Volume per atom, band gap, density and lattice parameter b for a set of crystals of space group P1 that contain phosphorus

We calculated the volume per atom, band gap, density and lattice parameter b of 12 crystals of space group P1 that contain phosphorus with PBE. The calculations used GPAW. The table gives the results.

| crystal | volume per atom (Å³) | band gap (eV) | density (g/cm³) | b (Å) |
|---|---|---|---|---|
| CoCuAs2P2 | 16.208 | 0.000 | 5.71 | 5.00 |
| Nb4AsP3 | 16.385 | 0.000 | 6.83 | 6.75 |
| Be2SiGeAs2P2 | 18.601 | 0.000 | 3.69 | 7.49 |
| Al2GaAs2P | 22.782 | 1.447 | 3.70 | 6.94 |
| AlGa2As2P | 22.906 | 0.984 | 4.20 | 6.96 |
| Al5InAs3P3 | 23.018 | 1.473 | 3.41 | 6.96 |
| Al7SbAs3P3 | 23.175 | 1.381 | 3.22 | 6.98 |
| Al7Sb2As2P3 | 23.980 | 1.316 | 3.34 | 7.06 |
| Al5Sb2AsP2 | 24.729 | 1.254 | 3.46 | 7.12 |
| Al7Sb3AsP3 | 24.812 | 1.232 | 3.45 | 7.13 |
| NaAgBi2P4Se12 | 28.168 | 1.709 | 4.78 | 7.71 |
| ZnAl2P2I2 | 28.742 | 0.922 | 3.59 | 7.43 |

The largest lattice parameter b in the table belongs to NaAgBi2P4Se12 (7.71 Å). The smallest lattice parameter b belongs to CoCuAs2P2 (5.00 Å). A trend links the two properties. When the volume per atom is larger, the lattice parameter b is usually larger as well.

Compare Al7SbAs3P3 with Be2SiGeAs2P2. The volume per atom of Al7SbAs3P3 is larger, at 23.175 Å³ against 18.601 Å³. But its lattice parameter b is smaller, at 6.98 Å against 7.49 Å. CoCuAs2P2 and Nb4AsP3 nearly match in volume per atom: 16.208 Å³ against 16.385 Å³. In lattice parameter b they do not: 5.00 Å against 6.75 Å.